## Calculated density of states near the Fermi level, change in volume per atom and distance to the site's neighbours of point defects in crystals that contain hafnium

The table gives the density of states near the Fermi level, change in volume per atom and distance to the site's neighbours calculated for 14 point defects in crystals that contain hafnium. The calculations were performed with VASP at the PBEsol level.

| crystal | crystal structure | defect | DOS within 0.4 eV of the Fermi level (states/eV per atom) | change in volume (%) | mean distance to neighbours (Å) |
|---|---|---|---|---|---|
| HfTi2N3 | P-3m1 | W-doped, cell of 24 atoms | 0.4 | −1.292 | 2.1947 |
| Hf4NbN5 | R-3m | 25% Ta | 0.3 | −1.626 | 2.2125 |
| ZrHf4N5 | R-3m | C-doped, cell of 30 atoms | 0.3 | 0.572 | 2.2319 |
| Hf3TiN4 | Pmmm | Zr-doped, cell of 32 atoms | 0.3 | 0.308 | 2.2470 |
| HfTi3C2N2 | Pmmm | 25% O | 0.3 | 0.499 | 2.2686 |
| Hf2Ta3C5 | I4/mmm | 20% O | 0.4 | 0.171 | 2.2817 |
| Hf4CN3 | C2/m | 25% Zr | 0.3 | 1.085 | 2.2911 |
| Hf2CN | P4/mmm | 25% B | 0.2 | 1.289 | 2.2980 |
| HfTiCN | R3m | Pb-doped, cell of 28 atoms | 0.3 | 2.688 | 2.3890 |
| Hf2Ti3C2N3 | Cm | 16.7% Si | 0.3 | 3.762 | 2.3904 |
| HfTi3Si4 | Pm | 6.25% As | 0.4 | 0.352 | 2.6070 |
| Hf4Al3 | P6/mmm | 6.25% Y, +3% biaxial strain in the (0001) plane | 0.5 | 0.404 | 2.6953 |
| HfTaMoSi6 | P2 | Pb-doped, cell of 36 atoms | 0.3 | 2.898 | 2.8788 |
| HfV2 | cubic Laves | Y-doped, cell of 24 atoms | 1.7 | 2.345 | 3.1528 |

The largest distance to the site's neighbours in the table is found for Y-doped HfV2 (3.1528 Å), and the smallest for W-doped HfTi2N3 (2.1947 Å). On the whole, crystals with a larger change in volume per atom are found to have a larger distance to the site's neighbours. This tendency does not hold for Hf4CN3 with 25% Zr and HfTi3Si4 with 6.25% As. Although Hf4CN3 with 25% Zr has the larger change in volume per atom of the two (1.085 % against 0.352 %), its distance to the site's neighbours, 2.2911 Å, is smaller than that of HfTi3Si4 with 6.25% As, 2.6070 Å.